Computed maximum atomic spin moments in crystals that contain mercury

For 6 crystals that contain mercury, we collect here the maximum atomic spin moments as obtained from SCAN calculations carried out in VASP 6.6.1. Structural relaxation had been carried out beforehand with PBE, and these structures were used without change. Note that the mean atomic mass is determined by the composition, not by the calculations.

| crystal | max. spin moment of an atom (μB) | mean atomic mass (u) |
|---|---|---|
| Mn6ZnHgCN (P4mm) | 3.49 | 62 |
| Mn6Hg2CN (P4/mmm) | 3.59 | 76 |
| MnHgSe2 (R3m) | 4.45 | 103 |
| MnHg (CsCl type) | 4.18 | 128 |
| Eu2CdHg (Heusler) | 6.64 | 154 |
| EuLu3Cd2Hg2 (P-4m2) | 6.62 | 163 |

At one end of the range stands Eu2CdHg, with a maximum atomic spin moment of 6.64 μB, and at the other Mn6ZnHgCN, with 3.49 μB. A higher mean atomic mass generally goes along with a larger maximum atomic spin moment in this set. Not every pair follows this pattern. Although MnHg has a higher mean atomic mass than MnHgSe2, 128 u versus 103 u, its maximum atomic spin moment of 4.18 μB is smaller than that of MnHgSe2, which is 4.45 μB. A calculation of this type cannot tell us whether each crystal is possible to make. Some of those listed have only been described on paper.